## Computed Young's modulus, elastic constant C12, density and maximum zone-centre phonon frequency without LO shift, crystals that contain indium

The table below lists the Young's modulus, elastic constant C12, density and maximum zone-centre phonon frequency without LO shift of 16 crystals that contain indium, which we calculate with PET-OMAD-S in UPET.

| crystal | Young's modulus (GPa) | C12 (GPa) | density (g/cm³) | max. phonon at Γ, no LO shift (cm⁻¹) |
|---|---|---|---|---|
| In4CuAg (I422) | 46 | 50.0 | 8.5 | 180.48 |
| GaIn4Sb3As2 (R3m) | 56 | 30.3 | 5.6 | 210.08 |
| InAlSb2 (R3m) | 63 | 29.6 | 5.0 | 305.49 |
| CuInS2 (P-4m2) | 64 | 40.0 | 4.8 | 297.67 |
| AlGaIn2As4 (P-42m) | 74 | 47.3 | 5.1 | 326.09 |
| InNiBi (half-Heusler) | 82 | 49.1 | 10.0 | 148.89 |
| In2CS (P3m1) | 84 | 55.6 | 5.5 | 521.75 |
| Y4InPd4Bi (P4/m) | 87 | 65.9 | 8.5 | 176.89 |
| Ga4InAs2P3 (R3m) | 93 | 44.0 | 4.8 | 364.57 |
| Al5In2P7 (R3m) | 95 | 52.4 | 3.2 | 454.38 |
| InPd3 (Cu3Au type) | 117 | 143.3 | 11.5 | 201.33 |
| Sc2InN3 (P3m1) | 124 | 108.9 | 4.7 | 632.30 |
| Ga3InB2P6 (P-4m2) | 137 | 41.8 | 4.2 | 637.73 |
| Al2Ga3InN6 (P-4m2) | 227 | 61.0 | 5.5 | 756.38 |
| Y2ScInN4 (R-3m) | 253 | 100.0 | 6.3 | 591.42 |
| ScGaInN3 (P-3m1) | 261 | 132.2 | 6.8 | 642.92 |

The table shows a tendency for elastic constant C12 and Young's modulus to rise together. One departure is seen for In2CS, whose elastic constant C12 of 55.6 GPa is higher than the 41.8 GPa of Ga3InB2P6, while its Young's modulus of 84 GPa is lower than the 137 GPa of Ga3InB2P6. At the top of the range for elastic constant C12 stands InPd3 with 143.3 GPa. At the bottom stands InAlSb2 with 29.6 GPa. On average, the elastic constant C12 comes to 113.7 GPa for the 3 crystals that contain scandium and to 54.6 GPa for the rest.